# Calculated band gaps of crystals that contain silicon

For 18 crystals that contain silicon, the band gaps were calculated with HSE12 using VASP. The results are given below. Structural relaxation preceded these calculations and was carried out with r2SCAN. The mean atomic mass in the table is taken from the chemical formula, not from the calculations.

\begin{tabular}{lrrr}
\hline
crystal & structure & band gap (eV) & mean atomic mass (u) \\
\hline
MgAu2SiSe3S & Cm & 1.4 & 89 \\
Si7Ge & P-4m2 & 1.3 & 34 \\
SiO2 & Pbca & 8.6 & 20 \\
Si4SnC5 & P3m1 & 1.8 & 29 \\
CaMgSi2P4 & I-4 & 2.2 & 31 \\
BaSi2 & P4\_332 & 0.5 & 64 \\
SiSnPb2Sb4 & I-4 & 0.0 & 131 \\
Si7PbC8 & F-43m & 2.6 & 31 \\
Si7SnC8 & F-43m & 2.5 & 26 \\
Si7Sn & P-4m2 & 1.0 & 39 \\
Li2MgSiSe3S & Cm & 3.8 & 42 \\
Mg2Si & antifluorite & 0.7 & 26 \\
Si7GeC8 & F-43m & 2.6 & 23 \\
Nb3Si & Pm-3n & 0.0 & 77 \\
SrGaSiH & P3m1 & 1.1 & 47 \\
Si3GeC4 & P3m1 & 3.0 & 26 \\
Si4GeC5 & P3m1 & 2.8 & 25 \\
MgSiP2 & I-42d & 2.2 & 29 \\
\hline
\end{tabular}

Down one group of the periodic table, the series Si7GeC8 2.6 eV, Si7SnC8 2.5 eV, Si7PbC8 2.6 eV shows no consistent direction in the band gap. As a rule, though with exceptions, the crystals with a larger band gap have a lower mean atomic mass. The tendency does not hold for Li2MgSiSe3S and Mg2Si. Although Li2MgSiSe3S has the larger band gap, 3.8 eV compared with 0.7 eV, its mean atomic mass of 42 u is higher than the 26 u of Mg2Si.